## Computed formation energy and net spin moment per atom outside the frozen 4f shells, crystals of space group R-3m that contain cobalt

For 10 crystals of space group R-3m that contain cobalt, the table shows formation energy and net spin moment per atom outside the frozen 4f shells. These are results of PBE calculations run in VASP 6.6.1.

```
crystal       formation energy (eV/atom)  net moment per atom, without frozen 4f (μB)
DyCo2Ni                           −0.257                                         0.00
Ho2Ga6CoSi4                       −0.276                                         0.00
Dy2Y2Ga5Co9                       −0.376                                         0.14
Sm2Ga2Co5                         −0.279                                         0.36
SmCo12B6                          −0.351                                         0.37
Pr2Fe2Co3Cu2                       0.015                                         0.85
Tm2Al3Co14                        −0.212                                         0.86
CaTmCo7                           −0.050                                         1.08
Sm2Zn2Co15                        −0.068                                         1.09
Tb2Tl3Fe8Co6                       0.287                                         1.36
```

As a rule, though with exceptions, a crystal with a higher formation energy here also has a larger net spin moment per atom outside the frozen 4f shells. DyCo2Ni goes against this. Its formation energy is higher than that of SmCo12B6 (−0.257 eV/atom against −0.351 eV/atom), yet its net spin moment per atom outside the frozen 4f shells is smaller (0.00 μB against 0.37 μB). Pr2Fe2Co3Cu2 is another exception. It has the higher formation energy (0.015 eV/atom against −0.068 eV/atom for Sm2Zn2Co15), yet its net spin moment per atom outside the frozen 4f shells is smaller, at 0.85 μB against 1.09 μB. Taking the 3 crystals that contain gallium, the formation energy averages −0.310 eV/atom, against −0.091 eV/atom for the remainder. These calculations say nothing about whether each crystal can be made. Some have only ever existed on paper.